**Table of elastic constant C12 and Poisson's ratio for crystals that contain gold**

Here are 16 crystals that contain gold. For each one we give the elastic constant C12 and Poisson's ratio, calculated with SevenNet-l3i5 in SevenNet 0.13.0.

<table>
<tr><th>crystal</th><th>structure</th><th>C12 (GPa)</th><th>Poisson's ratio</th></tr>
<tr><td>NaAuO</td><td>P4/mmm</td><td>28.81</td><td>0.2844</td></tr>
<tr><td>Zr5AuSn3</td><td>P6_3/mcm</td><td>79.27</td><td>0.3207</td></tr>
<tr><td>Al2AgAuO4</td><td>P-6m2</td><td>97.58</td><td>0.3425</td></tr>
<tr><td>Cu6AuSn</td><td>P4/mmm</td><td>113.43</td><td>0.3939</td></tr>
<tr><td>CuAu2Sn3</td><td>R-3c</td><td>66.92</td><td>0.3976</td></tr>
<tr><td>TiCoAuMo</td><td>P4mm</td><td>158.08</td><td>0.3987</td></tr>
<tr><td>InAu2Pd</td><td>P3m1</td><td>79.93</td><td>0.4140</td></tr>
<tr><td>AlAgAu</td><td>R3m</td><td>84.78</td><td>0.4175</td></tr>
<tr><td>MnAu3</td><td>Cu3Au type</td><td>116.94</td><td>0.4186</td></tr>
<tr><td>CuAu3</td><td>Cu3Au type</td><td>123.81</td><td>0.4190</td></tr>
<tr><td>In3CuAu2</td><td>P-3m1</td><td>62.86</td><td>0.4193</td></tr>
<tr><td>InNiAg2Au</td><td>R3m</td><td>87.48</td><td>0.4226</td></tr>
<tr><td>LiAu3O2</td><td>R-3m</td><td>56.53</td><td>0.4281</td></tr>
<tr><td>AlInAu</td><td>half-Heusler</td><td>75.26</td><td>0.4427</td></tr>
<tr><td>ZnAlAu</td><td>half-Heusler</td><td>80.73</td><td>0.4523</td></tr>
<tr><td>InCoAu2</td><td>P3m1</td><td>111.42</td><td>0.4550</td></tr>
</table>

The Poisson's ratio and the elastic constant C12 do not follow each other in any clear way in this set.